**Comparing elastic constant C44, mean nearest-neighbour distance, elastic constant C11 and elastic constant C12 in crystals with the bcc structure**

The table below collects the elastic constant C44, mean nearest-neighbour distance, elastic constant C11 and elastic constant C12 for 13 crystals with the bcc structure, computed with MACE-MPA-0 in MACE 0.3.16.

| crystal | C44 (GPa) | mean nearest-neighbour distance (Å) | C11 (GPa) | C12 (GPa) |
|---|---|---|---|---|
| Cr | 107.3 | 2.4813 | 461.6 | 72 |
| V | 6.9 | 2.5802 | 270.5 | 142 |
| In | 6.0 | 3.2936 | 32.3 | 34 |
| Mn | 130.5 | 2.4259 | 161.3 | 92 |
| Sc | 19.3 | 3.1712 | 28.5 | 52 |
| Ta | 39.0 | 2.8740 | 240.6 | 184 |
| Co | 162.8 | 2.4337 | 196.3 | 209 |
| Mo | 85.9 | 2.7290 | 515.8 | 203 |
| Fe | 129.8 | 2.4912 | 292.3 | 161 |
| Ru | 150.7 | 2.6582 | 16.4 | 347 |
| Mg | 34.4 | 3.0879 | 40.2 | 38 |
| Au | 52.0 | 2.8706 | 132.8 | 143 |
| Rb | 1.9 | 4.8609 | 8.7 | 5 |

Of all the crystals here, Rb gives the largest mean nearest-neighbour distance, 4.8609 Å, and Mn the smallest mean nearest-neighbour distance, 2.4259 Å. Most of the time, the crystal with the higher elastic constant C44 is the one with the smaller mean nearest-neighbour distance. Take Ta and V, though. The elastic constant C44 of Ta is higher, 39.0 GPa to 6.9 GPa, but its mean nearest-neighbour distance, at 2.8740 Å, is larger than the 2.5802 Å of V.